**Computed maximum shift of a host atom and defect formation energy of point defects in crystals that contain chlorine**

The following table reports calculated values of the maximum shift of a host atom and defect formation energy for 13 point defects in crystals that contain chlorine, obtained at the r2SCAN level in VASP 6.6.1.

```
crystal    crystal structure                                               defect  max. shift of a host atom (Å)  defect formation energy (eV)
BaClF                 P4/nmm                         Cl vacancy, cell of 23 atoms                          0.021                           4.9
Cs2ReCl6               Fm-3m                         Cs vacancy, cell of 35 atoms                          0.034                           5.0
K2BrCl                P4/mmm                         Cl vacancy, cell of 31 atoms                          0.058                           4.9
AlCuCl4                P-42c                         Cu vacancy, cell of 23 atoms                          0.091                           0.5
CaCl2                   Pnnm                         Cl vacancy, cell of 23 atoms                          0.122                           0.9
YClO                  P4/nmm                          Y vacancy, cell of 23 atoms                          0.145                          14.1
KNaCl2                P4/mmm  Cl vacancy (next to 4 K and 2 Na), cell of 31 atoms                          0.160                           4.8
SbTeCl                     –           Te-on-Cl antisite, sheet, cell of 36 atoms                          0.165                           1.9
Ag5PS4Cl2               Amm2                    Ag interstitial, cell of 37 atoms                          0.277                           1.8
CsRbPdCl6              F-43m                    Cu interstitial, cell of 37 atoms                          0.503                          −0.6
MnH4Cl2O2               C2/m                    Cu interstitial, cell of 37 atoms                          1.072                           3.4
KAuCl4                P2_1/c                     K interstitial, cell of 25 atoms                          1.124                          −2.7
Rb2WCl6                Fm-3m                    Rb interstitial, cell of 37 atoms                          1.959                           0.0
```

The data suggest that the defect formation energy is generally lower in crystals whose maximum shift of a host atom is larger. A counterexample is provided by the Cu interstitial in MnH4Cl2O2, whose maximum shift of a host atom is larger than that of the Cu vacancy in AlCuCl4 (1.072 Å against 0.091 Å) while its defect formation energy is higher (3.4 eV against 0.5 eV). The largest maximum shift of a host atom in the set belongs to the Rb interstitial in Rb2WCl6 (1.959 Å), and the smallest to the Cl vacancy in BaClF (0.021 Å). The energies of the defects, all of which are neutral, are given for the exchange of atoms with the pure elements.